The table lists the formation energy and volume per atom of 12 crystals of space group R-3m, calculated with PET-OMat-S in UPET. The mean atomic mass is not a result of the calculations but follows directly from the chemical formula.

```
crystal	formation energy (eV/atom)	volume per atom (Å³)	mean atomic mass (u)
Pt4GeS5	0.0109	16.555	101.3
VWN2	-0.4752	9.606	65.7
Zn4CdAu2Pd	-0.2404	16.238	109.3
Pb5Se3S2	-0.5584	28.807	133.7
ZrWC2	-0.4554	11.554	74.8
SiB4	0.2452	9.031	14.3
Ta2N	-0.7636	13.453	125.3
TiPtSi4	-0.3633	16.198	59.2
Hf2Nb3N5	-1.3006	11.306	70.6
ZnSnN2	0.2541	11.620	53.0
Al2Cu3Ag3	-0.0565	14.764	71.0
Al3In2N5	-0.5125	10.236	38.1
```

Volume per atom and mean atomic mass are positively correlated in this set: crystals whose volume per atom is larger mostly have a higher mean atomic mass. TiPtSi4 and ZrWC2 run counter to this tendency. With 16.198 Å³, TiPtSi4 has a larger volume per atom than ZrWC2 with 11.554 Å³, but a lower mean atomic mass: 59.2 u compared with 74.8 u. Zn4CdAu2Pd and TiPtSi4 have nearly the same volume per atom (16.238 Å³ and 16.198 Å³) but clearly different mean atomic masses (109.3 u and 59.2 u). Among the entries, 5 crystals contain nitrogen. Their mean volume per atom is 11.244 Å³, against 16.164 Å³ for the rest of the table. The volume per atom ranges from 9.031 Å³ for SiB4 to 28.807 Å³ for Pb5Se3S2.